## Maximum shift of a host atom and outward shift of the neighbours of oxygen vacancies

The maximum shift of a host atom and outward shift of the neighbours shown below were computed for 11 oxygen vacancies using SevenNet-0 in SevenNet.

| crystal | crystal structure | defect | max. shift of a host atom (Å) | mean outward shift of neighbours (Å) |
|---|---|---|---|---|
| SiO2 | P4_2/mnm | O vacancy, cell of 23 atoms | 0.16 | −0.04 |
| MnIn2FeO6 | P-6m2 | O vacancy (next to 3 Fe), cell of 29 atoms | 0.18 | 0.16 |
| Mg5ZnO6 | P-6m2 | O vacancy (site 4 of 4), cell of 35 atoms | 0.19 | −0.07 |
| Na2LiSbO4 | P-6m2 | O vacancy (next to 1 Sb), −1% biaxial strain in the (0001) plane, cell of 31 atoms | 0.21 | −0.01 |
| SnSiO4 | Cmmm | O vacancy (3-fold site), cell of 23 atoms | 0.23 | 0.13 |
| SrTiO3 | Amm2 | O vacancy (site 2 of 2), cell of 29 atoms | 0.25 | 0.07 |
| SiGeO4 | Cmmm | O vacancy (next to 2 Ge and 1 Si), cell of 47 atoms | 0.25 | 0.00 |
| AlGaO3 | Cm | O vacancy (next to 3 Al), cell of 29 atoms | 0.26 | 0.02 |
| MgZnO2 | Pmc2_1 | O vacancy (site 2 of 2), cell of 31 atoms | 0.28 | −0.10 |
| Zr3HfO8 | P-4m2 | O vacancy (site 3 of 4), cell of 47 atoms | 0.29 | 0.16 |
| HfTiSi2O8 | P3 | O vacancy (site 4 of 4), cell of 35 atoms | 0.46 | −0.31 |

For these crystals, the outward shift of the neighbours and the maximum shift of a host atom appear to vary independently of one another.